Each row is one of 11 crystals that contain germanium, with its longitudinal speed of sound, mean nearest-neighbour distance and estimated Vickers hardness as calculated with GFN1-xTB in tblite 0.8.0.

| crystal | structure | longitudinal speed of sound (km/s) | mean nearest-neighbour distance (Å) | estimated Vickers hardness (GPa) |
|---|---|---|---|---|
| Ge3C5 | P-43m | 8.53 | 1.764 | 21.5 |
| Si3GeC4 | P-43m | 9.97 | 1.946 | 19.7 |
| Ge3C | P3m1 | 5.16 | 2.182 | 4.8 |
| Si4GeSn | Pmma | 5.87 | 2.446 | 4.9 |
| Si3Ge2Sn | Cm | 5.54 | 2.451 | 5.3 |
| Si4Ge5Sn | I-4m2 | 5.36 | 2.476 | 5.0 |
| Si4Ge3Sn | P-43m | 5.60 | 2.481 | 5.1 |
| Si6GeSn5 | P3m1 | 4.47 | 2.489 | 2.9 |
| SiGe8Sn3 | P31m | 4.41 | 2.511 | 3.9 |
| SiGe4Sn3 | P-43m | 4.38 | 2.516 | 3.7 |
| SiGe7Sn4 | P3m1 | 4.07 | 2.555 | 2.4 |

There's a trend here: go to a higher longitudinal speed of sound and the mean nearest-neighbour distance tends to be smaller. One exception is Si4Ge3Sn against Ge3C: Si4Ge3Sn has the higher longitudinal speed of sound (5.60 km/s against 5.16 km/s), yet its mean nearest-neighbour distance is larger, 2.481 Å against 2.182 Å. If we look down the mean nearest-neighbour distance column, SiGe7Sn4 has the largest mean nearest-neighbour distance, 2.555 Å, while Ge3C5 has the smallest mean nearest-neighbour distance, 1.764 Å.